Antimony-doped crystals: distance to the site's neighbours, change in volume per atom, substitution energy and density of states near the Fermi level

The following table gives distance to the site's neighbours, change in volume per atom, substitution energy and density of states near the Fermi level for 16 antimony-doped crystals, as calculated by VASP at the PBEsol level.

\begin{tabular}{lrrrrrr}
\hline
crystal & crystal structure & defect & mean distance to neighbours (Å) & change in volume (\%) & substitution energy (eV) & DOS within 0.4 eV of the Fermi level (states/eV per atom) \\
\hline
CaSi & Cmcm & Sb-doped, cell of 32 atoms & 2.703 & 1.430 & -0.09 & 0.449 \\
Ru & hcp & Sb-doped, cell of 36 atoms & 2.735 & 1.256 & 0.86 & 0.832 \\
NiPt4Mo2Si5 & Pm & Sb-doped, cell of 24 atoms & 2.686 & 2.378 & 0.82 & 0.451 \\
BaCu2As2 & I4/mmm & Sb-doped, cell of 25 atoms & 2.634 & 1.666 & 0.27 & 0.421 \\
Cr3Si & Pm-3n & Sb-doped, cell of 32 atoms & 2.601 & 2.387 & 2.59 & 0.722 \\
AlMoGe & P3\_212 & Sb-doped, cell of 27 atoms & 2.778 & 1.650 & 0.63 & 0.487 \\
Cu3AsSe4 & I-42m & Sb-doped, cell of 32 atoms & 2.604 & 1.350 & -0.20 & 0.387 \\
PtTe & R-3m & Sb-doped, +1\% biaxial strain in the (0001) plane, cell of 28 atoms & 2.610 & -0.379 & 0.16 & 0.450 \\
Si2GeC & P3m1 & Sb-doped, cell of 36 atoms & 2.482 & 1.574 & 1.62 & 0.265 \\
SrSi2 & CdI2 type & Sb-doped, cell of 27 atoms & 2.653 & 2.389 & 0.51 & 0.263 \\
Nb3Pb & Pm-3n & Sb-doped, cell of 32 atoms & 2.923 & -0.431 & -1.60 & 1.117 \\
Co & hcp & Sb-doped, cell of 36 atoms & 2.546 & 2.099 & 0.40 & 0.993 \\
Au2PbP2 & Cmcm & Sb-doped, cell of 30 atoms & 3.133 & -0.286 & 0.02 & 0.298 \\
Si4GeC3 & Amm2 & Sb-doped, cell of 32 atoms & 2.413 & 1.051 & 1.85 & 0.108 \\
Y3Si2I & P-3m1 & Sb-doped, cell of 24 atoms & 2.974 & 1.946 & -1.04 & 0.284 \\
CdSnS3 & R32 & Sb-doped, cell of 30 atoms & 2.633 & 0.706 & 0.89 & 0.103 \\
\hline
\end{tabular}

The highest density of states near the Fermi level in the table is that of Sb-doped Nb3Pb (1.117 states/eV per atom), the lowest that of Sb-doped CdSnS3 (0.103 states/eV per atom). The values of density of states near the Fermi level give no clear indication of distance to the site's neighbours here.